## Calculated surface energy and density of states near the Fermi level of films with (110) faces that contain tin

For this exercise we take 7 films with (110) faces that contain tin and tabulate their surface energy and density of states near the Fermi level, values that were calculated with PBE using FLEUR MaX-R8.1.

```
crystal         crystal structure   film  surface energy (J/m²)  DOS within 0.2 eV of the Fermi level (states/eV per atom)
Sn(110)                       fcc  6.8 Å                   0.21                                                        0.4
PtSn4(110)                   Ccce  8.5 Å                   0.53                                                        0.5
Ni3Sn2Sb2(110)               C2/m  7.7 Å                   0.83                                                        0.6
Ni2AuSn(110)              Heusler  8.8 Å                   0.97                                                        0.7
Ni3Sn4(110)                  C2/m  7.8 Å                   1.01                                                        0.7
VCo2Sn(110)               Heusler  4.3 Å                   1.34                                                        1.3
CoRu2Sn(110)              Heusler  8.8 Å                   1.61                                                        1.6
```

If we order the crystals by density of states near the Fermi level, the surface energy mostly increases along the list, so a higher density of states near the Fermi level tends to come with a higher surface energy. Of all the crystals in the table, CoRu2Sn(110) has the highest surface energy, 1.61 J/m², and Sn(110) the lowest, 0.21 J/m².